## Results for crystals of space group C2/c that contain carbon: lattice parameter c, mean nearest-neighbour distance and formation energy

The table below lists 7 crystals of space group C2/c that contain carbon with their lattice parameter c, mean nearest-neighbour distance and formation energy. All values were calculated with PET-MAD-S 1.6 in UPET 0.3.1.

```
crystal,c (Å),mean nearest-neighbour distance (Å),formation energy (eV/atom)
CaC2,7.296,1.693,-0.20
ZrTa2C3,5.559,2.242,-0.85
HfTaWC3,5.481,2.214,-0.57
HfTaMoC3,5.478,2.214,-0.62
Ta3WC4,5.440,2.180,-0.50
HfTaVC3,5.433,2.154,-0.79
HfTi2CN2,5.357,2.148,-1.71
```

In this table, the mean nearest-neighbour distance and the formation energy show no clear relation.